Results for crystals that contain hafnium: mean nearest-neighbour distance, density and band gap

For 10 crystals that contain hafnium, the following table gives the mean nearest-neighbour distance, density and band gap as calculated with optB88-vdW in SIESTA.

```
crystal    structure  mean nearest-neighbour distance (Å)  density (g/cm³)  band gap (eV)
Zr2HfMoC4         Cm                                2.272            8.121            0.0
HfN        rock salt                                2.273           13.611            0.0
HfWSiGe       P2_1/m                                2.601           11.492            0.0
ZrHfN2        P4/mmm                                2.289           10.303            0.0
HfNbW4C6        P3m1                                2.208           13.496            0.0
HfHgCO          P3m1                                2.058            9.804            0.3
HfSiC2          P3m1                                1.974            7.101            1.2
Sr2HfTiO6     P4/mmm                                2.148            6.269            1.8
HfO2          P2_1/c                                2.083            9.948            3.9
Hf2TiO6         C222                                1.876            4.029            4.2
```

Crystals with a larger mean nearest-neighbour distance tend to have a smaller band gap, though the relation is not strict. The tendency does not hold for Sr2HfTiO6 and HfHgCO. With 2.148 Å against 2.058 Å, Sr2HfTiO6 has the larger mean nearest-neighbour distance, yet its band gap is larger: 1.8 eV against 0.3 eV. The mean band gap is 2.5 eV among the 4 crystals that contain oxygen and 0.2 eV among the others.